We calculated the minimum direct gap and effective hole mass of 11 crystals of three elements using LDA+SOC as implemented in GPAW. The table below collects the values. The atomic positions and cells came from an earlier relaxation with PBEsol.

```
crystal            minimum direct gap (eV)  hole mass (mₑ)
TiSnS4 (I-4)                         1.134            0.76
AlGa2P3 (P3m1)                       1.798            0.25
LiInO2 (I4_1/amd)                    2.542            1.00
Mg3TeSe2 (I-4m2)                     1.662            0.43
Al4As3P (Amm2)                       1.218            0.24
Ga3AsP2 (P3m1)                       1.026            0.15
Zn3TeSe2 (I-4m2)                     0.620            0.14
ZrTiS4 (I-4)                         1.845            2.01
RbAu3Se2 (P-3m1)                     1.298            0.36
Ga2BP3 (P3m1)                        0.867            0.24
GaAlP2 (P-4m2)                       1.512            0.27
```

Where the minimum direct gap was larger, the effective hole mass was usually larger too. A counterexample came from AlGa2P3 and TiSnS4: with 1.798 eV the minimum direct gap of AlGa2P3 was larger than the 1.134 eV of TiSnS4, but its effective hole mass of 0.25 mₑ was smaller than 0.76 mₑ. Among the 5 crystals that contain phosphorus, the effective hole mass averaged 0.23 mₑ, against 0.78 mₑ among the rest.